## Table of surface energy, minimum direct gap and electron affinity for films with (100) faces that contain fluorine

The table below lists surface energy, minimum direct gap and electron affinity for 10 films with (100) faces that contain fluorine, all calculated with r2SCAN in GPAW 26.7.0.

| crystal | crystal structure | film | surface energy (J/m²) | minimum direct gap (eV) | electron affinity (eV) |
|---|---|---|---|---|---|
| NaBF4(100) | Cmcm | 6.8 Å | 0.151 | 9.000 | 0.95 |
| KHF2(100) | I4/mcm | 14.0 Å | 0.277 | 7.816 | 0.84 |
| BaSrF4(100) | P4/nmm | 6.3 Å | 0.561 | 5.990 | 0.49 |
| BaClF(100) | P4/nmm | 10.9 Å | 0.508 | 5.638 | 0.67 |
| SrBrF(100) | P4/nmm | 8.3 Å | 0.502 | 5.040 | 1.21 |
| YOF(100) | P4/nmm | 7.6 Å | 1.112 | 4.988 | 0.96 |
| SrAgSF(100) | P4/nmm | 4.0 Å | 0.685 | 1.572 | 3.19 |
| BaCdPF(100) | P4/nmm | 6.6 Å | 0.765 | 1.101 | 2.73 |
| BaCdAsF(100) | P4/nmm | 6.6 Å | 0.713 | 1.046 | 2.70 |
| BaCdSbF(100) | P4/nmm | 4.6 Å | 0.547 | 0.965 | 2.69 |

A higher surface energy goes, on the whole, with a smaller minimum direct gap. Against the trend, YOF(100) combines a higher surface energy than BaCdSbF(100) (1.112 J/m² versus 0.547 J/m²) with a larger minimum direct gap (4.988 eV versus 0.965 eV). Between NaBF4(100), at 0.151 J/m², and YOF(100), at 1.112 J/m², lie all other surface energies of the table.